### Crystals of space group I-42m that contain oxygen, with calculated effective hole mass, band gap, formation energy and density

The table below lists effective hole mass, band gap, formation energy and density for 10 crystals of space group I-42m that contain oxygen, calculated with r2SCAN in VASP 6.6.1.

<table>
<tr><th>crystal</th><th>hole mass (mₑ)</th><th>band gap (eV)</th><th>formation energy (eV/atom)</th><th>density (g/cm³)</th></tr>
<tr><td>VCu3O4</td><td>1.851</td><td>0.4</td><td>−1.38</td><td>5.50</td></tr>
<tr><td>Zn3CdO4</td><td>0.400</td><td>0.7</td><td>−1.52</td><td>6.00</td></tr>
<tr><td>Ti2InAgO6</td><td>2.148</td><td>1.5</td><td>−2.37</td><td>6.20</td></tr>
<tr><td>Be3CoO4</td><td>6.441</td><td>1.7</td><td>−2.45</td><td>3.91</td></tr>
<tr><td>Zr2InAgO6</td><td>2.263</td><td>1.6</td><td>−2.55</td><td>6.44</td></tr>
<tr><td>Hf2InAgO6</td><td>2.206</td><td>1.5</td><td>−2.66</td><td>8.93</td></tr>
<tr><td>CaZr2PbO6</td><td>1.317</td><td>3.8</td><td>−3.16</td><td>6.40</td></tr>
<tr><td>CaHf2PbO6</td><td>1.313</td><td>3.9</td><td>−3.27</td><td>8.75</td></tr>
<tr><td>KScHf2O6</td><td>1.227</td><td>3.6</td><td>−3.46</td><td>7.11</td></tr>
<tr><td>SrCaHf2O6</td><td>1.094</td><td>4.8</td><td>−3.72</td><td>7.31</td></tr>
</table>

As a tendency, the crystals whose formation energy is higher show a smaller band gap. An exception is found in Be3CoO4 and Hf2InAgO6: the formation energy of Be3CoO4 is higher (−2.45 eV/atom against −2.66 eV/atom), but its band gap of 1.7 eV is larger than the 1.5 eV of Hf2InAgO6. It should be recorded that calculations of this type do not settle whether the crystals can be made, and some have not been made.